The numbers below are calculated, not measured. They give elastic constant C12 and transverse speed of sound for 13 crystals of space group P-6, from PET-OMat-S runs in UPET 0.3.1.

| crystal | C12 (GPa) | transverse speed of sound (km/s) |
|---|---|---|
| TaNbC2 | 192 | 3.4 |
| TaNb2V3N6 | 228 | 4.4 |
| TaNbN2 | 213 | 4.0 |
| Hf3Co3Si2Ge | 113 | 2.9 |
| Mn3Ru3AsP2 | 125 | 3.0 |
| NbVC2 | 198 | 3.9 |
| Co6SiGe2 | 158 | 3.2 |
| Ta2NbC3 | 194 | 3.3 |
| ZrWN2 | 212 | 3.7 |
| Zr2HfW3N6 | 216 | 3.5 |
| Ta2NbN3 | 213 | 3.8 |
| Ti3Co3SiGe2 | 107 | 3.5 |
| Ca3Ag3SbP2 | 39 | 2.5 |

There is a rough trend. A higher elastic constant C12 mostly comes with a higher transverse speed of sound. It doesn't hold for every pair. Zr2HfW3N6 has an elastic constant C12 of 216 GPa and NbVC2 one of 198 GPa. Still, the transverse speed of sound of Zr2HfW3N6 (3.5 km/s) is lower than that of NbVC2 (3.9 km/s). The elastic constant C12 ranges from 39 GPa for Ca3Ag3SbP2 to 228 GPa for TaNb2V3N6. The 5 crystals that contain nitrogen have a mean elastic constant C12 of 216 GPa. The others average 141 GPa.